What we had here were 8 copper interstitials, and for each of them we calculated the maximum shift of a host atom and defect formation energy with PET-OMat-S+D3(BJ), using UPET.

| crystal | crystal structure | defect | max. shift of a host atom (Å) | defect formation energy (eV) |
|---|---|---|---|---|
| ZrHfSe4 | P-3m1 | Cu interstitial, cell of 25 atoms | 0.0 | 0.30 |
| Mo2Te2SeS | P3m1 | Cu interstitial, cell of 25 atoms | 0.1 | 1.12 |
| AgBr | rock salt | Cu interstitial, cell of 33 atoms | 0.2 | 1.28 |
| AlGa2P3 | P3m1 | Cu interstitial, cell of 25 atoms | 0.1 | 1.52 |
| WMoSe4 | P-6m2 | Cu interstitial, cell of 25 atoms | 0.2 | 1.53 |
| ScHF2 | P4/mmm | Cu interstitial, cell of 33 atoms | 0.6 | 1.57 |
| W3MoSe8 | P-6m2 | Cu interstitial, cell of 37 atoms | 0.2 | 1.74 |
| Si3PbC4 | Pmm2 | Cu interstitial, cell of 33 atoms | 0.4 | 3.89 |

- The Cu interstitial in Si3PbC4 stood out with the highest defect formation energy of the set, 3.89 eV, and the Cu interstitial in ZrHfSe4 with the lowest defect formation energy, 0.30 eV.
- There was a rough trend: a larger maximum shift of a host atom tended to come with a higher defect formation energy.
- The Cu interstitial in AgBr and the Cu interstitial in AlGa2P3 were among the cases that broke the trend. With 0.2 Å, the Cu interstitial in AgBr had a maximum shift of a host atom that was larger than the 0.1 Å of the Cu interstitial in AlGa2P3, and still its defect formation energy of 1.28 eV was lower than the 1.52 eV of the Cu interstitial in AlGa2P3.
- The 4 crystals that contain selenium had a mean defect formation energy of 1.17 eV, compared with 2.06 eV for the others.

We treated the defects as neutral. Their energies assumed that atoms were exchanged with the pure elements.